Minimum direct gap and electronic permittivity across crystals that contain nitrogen

Table entries give the minimum direct gap and electronic permittivity for 7 crystals that contain nitrogen. These values come from r2SCAN calculations carried out in the unnamed code. Before these calculations, all structures were relaxed with PBEsol. The mean atomic mass is not a calculated result. It follows directly from the chemical formula.

| crystal | structure | minimum direct gap (eV) | electronic relative permittivity | mean atomic mass (u) |
|---|---|---|---|---|
| Ca2VN3 | C2/c | 2.13 | 6.36 | 28.85 |
| Y3ScGa2N6 | Cm | 2.17 | 6.17 | 44.60 |
| Hf3N4 | I-43d | 2.32 | 6.01 | 84.50 |
| GaN | zinc blende | 2.17 | 5.50 | 41.87 |
| Al2GaInN4 | I-4 | 2.55 | 5.19 | 36.82 |
| GaAlN2 | Pmc2_1 | 3.54 | 4.76 | 31.18 |
| AlB2N3 | P3m1 | 5.44 | 4.64 | 15.10 |

The minimum direct gap ranges from 2.13 eV for Ca2VN3 to 5.44 eV for AlB2N3. The electronic permittivity and the minimum direct gap tend to move in opposite directions.

The tendency does not hold for Hf3N4 and GaN: Hf3N4 has the higher electronic permittivity, 6.01 against 5.50, but a larger minimum direct gap, 2.32 eV against 2.17 eV. The 3 crystals that contain aluminium have a mean minimum direct gap of 3.84 eV. For the others, the mean is 2.20 eV.